# Elastic constant C12, elastic constant C44, elastic constant C11 and formation energy across a set of crystals of three elements

The table below lists the elastic constant C12, elastic constant C44, elastic constant C11 and formation energy of 13 crystals of three elements, which I calculated with SevenNet-l3i5 in SevenNet.

```
crystal,structure,C12 (GPa),C44 (GPa),C11 (GPa),formation energy (eV/atom)
CoNi2Cu,F-43m,188.08,145.1,149,0.1386
BaSnO3,cubic perovskite,78.63,89.7,261,-2.1840
MnNi2Sn,Heusler,136.63,69.2,130,-0.1967
Co3PdSi4,R3,175.58,45.4,295,-0.5288
Zr5AuSn3,P6_3/mcm,79.27,34.7,173,-0.5790
Y4Sb2S3,P-6m2,56.91,31.1,69,-1.4738
Ni2Cu3Rh3,R-3m,156.70,26.9,277,0.0999
In2SbP,P-4m2,24.29,24.1,72,-0.1580
CuAu2Sn3,R-3c,66.92,18.9,91,-0.1268
SiGeSn2,R3m,39.57,18.9,73,0.1248
Li5Br4Cl,I4/mmm,14.13,18.5,51,-1.6562
MgZn4Se5,R3m,40.12,15.5,83,-0.8166
Cd4SeS3,P3m1,43.51,13.2,72,-0.6343
```

Of all the crystals in the table, Co3PdSi4 came out with the highest elastic constant C11, 295 GPa, while Li5Br4Cl came out with the lowest elastic constant C11, 51 GPa. There was a general tendency for a higher elastic constant C11 to go with a higher elastic constant C12. This did not hold for SiGeSn2 compared with Y4Sb2S3. With a higher elastic constant C11 of 73 GPa against 69 GPa, SiGeSn2 still had a lower elastic constant C12, 39.57 GPa against 56.91 GPa.